Band gaps for a set of crystals of space group P-3m1

For 9 crystals of space group P-3m1, the band gaps were calculated with RPBE using PySCF 2.15.1. The values are given below. The structures used were not relaxed with the present method but had been relaxed earlier with PBEsol. The mean atomic mass in the table is not a result of the calculations but follows directly from the formula.

```
crystal   band gap (eV)  mean atomic mass (u)
Lu2O3             4.101                 79.59
La2O3             3.948                 65.16
Gd2O3             3.897                 72.50
Ga2O3             2.541                 37.49
Y2SeO2            2.242                 57.76
Lu2SeO2           2.183                 92.18
In2AuCl3          1.153                 88.83
Pb3SeS2           0.365                127.45
Hg3SeS2           0.000                124.14
```

The smallest band gap is obtained for Hg3SeS2 (0.000 eV) and the largest band gap for Lu2O3 (4.101 eV). Mean atomic mass and band gap run roughly against each other: the crystals with a higher mean atomic mass mostly have a smaller band gap. A counterexample is given by Lu2O3 and Ga2O3. Although Lu2O3 has the higher mean atomic mass (79.59 u against 37.49 u), a larger band gap is obtained for it (4.101 eV against 2.541 eV). The 6 crystals that contain oxygen have a mean band gap of 3.152 eV. For the remaining crystals it is 0.506 eV.